# Computed formation energy, density and band gap for crystals of space group C2/m that contain oxygen

Using VASP 6.6.1 at the PBE level, I obtained the formation energy, density and band gap for 11 crystals of space group C2/m that contain oxygen, as tabulated below.

| crystal | formation energy (eV/atom) | density (g/cm³) | band gap (eV) |
|---|---|---|---|
| NaLiSc2O4 | −2.898 | 3.379 | 3.98 |
| Si3CO8 | −1.731 | 3.895 | 3.17 |
| Na2CoSiO4 | −1.763 | 4.124 | 0.20 |
| Ta2Cu2O7 | −1.893 | 4.897 | 0.93 |
| TaFeO4 | −2.157 | 6.306 | 0.42 |
| TaMnO4 | −2.349 | 6.328 | 0.22 |
| La2AlGaO6 | −2.993 | 6.704 | 3.93 |
| Na2IrO3 | −1.207 | 6.742 | 0.00 |
| Hf2SiGeO8 | −2.715 | 7.485 | 1.52 |
| W2SiGeO8 | −1.917 | 8.175 | 0.00 |
| In3Au5O4 | −0.202 | 9.621 | 0.00 |

In general, the formation energy is lower where the band gap is larger, although the trend is not strict. Compare Si3CO8 and TaMnO4. The band gap of Si3CO8 is larger (3.17 eV against 0.22 eV), but its formation energy is higher (−1.731 eV/atom against −2.349 eV/atom), contrary to the tendency.